A table of minimum optical phonon frequency and shear modulus for crystals that contain zinc

This table gathers 12 crystals that contain zinc and gives the minimum optical phonon frequency and shear modulus of each, as LDA predicts them in CP2K.

```
crystal               min. optical phonon at Γ (cm⁻¹)  shear modulus (GPa)
ZnSeO4 (I4_1/a)                                    69                   23
Zn3CdO4 (P-4m2)                                    65                   31
Mg3ZnF8 (Pmmm)                                     64                   46
ZnInCuSe3 (Cm)                                     55                   26
ZnCdSe2 (P-4m2)                                    50                   16
ZnCdSeS (R3m)                                      48                   24
ZnSnSe2 (R3m)                                      38                   17
ZnCdTe2 (R3m)                                      35                   20
ZnHgSe2 (P6_3mc)                                   22                   20
ZnPbTe2 (P6_3mc)                                   13                   11
Zn2Sn2TeSe3 (P4/mmm)                              -74                   32
Ca3ZnO4 (Pm-3m)                                  -171                   85
```

We find no obvious pattern linking the minimum optical phonon frequency to the shear modulus across the table. ZnSeO4 has the highest minimum optical phonon frequency in the table, 69 cm⁻¹, while Ca3ZnO4 has the lowest, -171 cm⁻¹. Readers should treat any negative entry in the phonon table as an imaginary frequency. Its presence means that this arrangement of atoms is not a stable one.